Defect formation energy and density of states near the Fermi level for a set of hydrogen interstitials

The following table summarises the defect formation energy and density of states near the Fermi level of 11 hydrogen interstitials, each calculated with PBEsol as implemented in GPAW 26.7.0.

```
crystal	crystal structure	defect	defect formation energy (eV)	DOS within 0.4 eV of the Fermi level (states/eV per atom)
Co2Ir	CdI2 type	H interstitial, cell of 28 atoms	-0.24	1.26
Ti2AuPt	P4/mmm	H interstitial, cell of 33 atoms	-0.18	1.06
CuSe2	Pnnm	H interstitial, cell of 25 atoms	0.60	0.41
TiTaMo2Si8	C222	H interstitial, cell of 25 atoms	1.01	0.38
Al4CuRu	R-3m	H interstitial, cell of 25 atoms	-0.09	0.37
LiHg	CsCl type	H interstitial, cell of 33 atoms	0.45	0.30
ZnPd	P4/mmm	H interstitial, cell of 33 atoms	0.69	0.24
Si3C	P3m1	H interstitial, cell of 37 atoms	0.28	0.20
Ge5C	I-4m2	H interstitial, cell of 31 atoms	-0.53	0.18
Si9SnC2	Cm	H interstitial, cell of 37 atoms	0.14	0.15
BeGeAs2	P3m1	H interstitial, cell of 37 atoms	0.85	0.12
```

For these crystals, the defect formation energy and the density of states near the Fermi level appear to vary independently of each other. The density of states near the Fermi level is highest for the H interstitial in Co2Ir (1.26 states/eV per atom) and lowest for the H interstitial in BeGeAs2 (0.12 states/eV per atom). Averaged over the 3 crystals that contain carbon, the density of states near the Fermi level is 0.18 states/eV per atom. For the others, the mean is 0.52 states/eV per atom. The defects are neutral, and their energies refer to atoms exchanged with the pure elements.